The table below lists the density and mean nearest-neighbour distance of 7 crystals of space group Imma, calculated at the PBE level with VASP 6.6.1. The mean atomic mass is not a calculated result but follows directly from the chemical formula.

```
crystal    density (g/cm³)  mean nearest-neighbour distance (Å)  mean atomic mass (u)
MgAlInO4             4.749                               1.9938                 32.87
RbTeSeO6             4.882                               2.0623                 43.11
Sc2AlInN4            5.313                               2.1834                 35.97
CrFeCoO4             5.437                               1.9565                 32.97
AlCo                 5.901                               2.4539                 42.96
YZnPb                8.180                               2.9930                120.50
TiVW                 9.711                               2.7050                 94.22
```

The density is highest for TiVW (9.711 g/cm³) and lowest for MgAlInO4 (4.749 g/cm³). A larger mean nearest-neighbour distance is mostly found in crystals whose density is also higher. For CrFeCoO4 and RbTeSeO6 the tendency does not hold. With 5.437 g/cm³, the density of CrFeCoO4 is higher than the 4.882 g/cm³ of RbTeSeO6, yet its mean nearest-neighbour distance, 1.9565 Å, is smaller than 2.0623 Å. A mean density of 5.023 g/cm³ is found for the 3 crystals that contain oxygen, against 7.276 g/cm³ for the remaining crystals. It should be kept in mind that calculations of this kind leave open whether every one of these crystals can be made, as some exist only on paper.